**Crystals of space group R-3m: volume per atom, maximum zone-centre phonon frequency without LO shift and band gap**

The volume per atom, maximum zone-centre phonon frequency without LO shift and band gap of 12 crystals of space group R-3m were calculated with PBEsol in SIESTA 5.4.2 and are gathered in the table that follows.

| crystal | volume per atom (Å³) | max. phonon at Γ, no LO shift (cm⁻¹) | band gap (eV) |
|---|---|---|---|
| MgSiAs2 | 18.967 | 262.57 | 0.0 |
| Pd | 14.496 | 213.27 | 0.0 |
| ZnSnTe2 | 27.216 | 145.06 | 0.0 |
| CaLi4CdSi2 | 16.628 | 404.31 | 0.0 |
| AlGaAu2O4 | 11.630 | 721.85 | 0.2 |
| Ba2PCl | 34.290 | 226.10 | 1.3 |
| Ba2PBr | 35.978 | 218.65 | 1.4 |
| Ba2PI | 38.866 | 212.86 | 1.4 |
| YGaN2 | 11.907 | 579.92 | 1.5 |
| Sr2NCl | 22.430 | 397.39 | 2.0 |
| BaSrO2 | 18.846 | 409.53 | 2.5 |
| CaMgO2 | 11.528 | 508.03 | 4.3 |

The maximum zone-centre phonon frequency without LO shift ranges from 145.06 cm⁻¹ for ZnSnTe2 to 721.85 cm⁻¹ for AlGaAu2O4. On the whole, the volume per atom runs against the maximum zone-centre phonon frequency without LO shift. Where the maximum zone-centre phonon frequency without LO shift is higher, the volume per atom is usually smaller.

Not every pair follows it, however. For Sr2NCl the maximum zone-centre phonon frequency without LO shift is 397.39 cm⁻¹ and for Pd it is 213.27 cm⁻¹, so Sr2NCl has the higher maximum zone-centre phonon frequency without LO shift, but its volume per atom of 22.430 Å³ is larger than the 14.496 Å³ found for Pd. Although Pd and Ba2PI are almost equal in maximum zone-centre phonon frequency without LO shift (213.27 cm⁻¹ and 212.86 cm⁻¹), they differ markedly in volume per atom (14.496 Å³ and 38.866 Å³).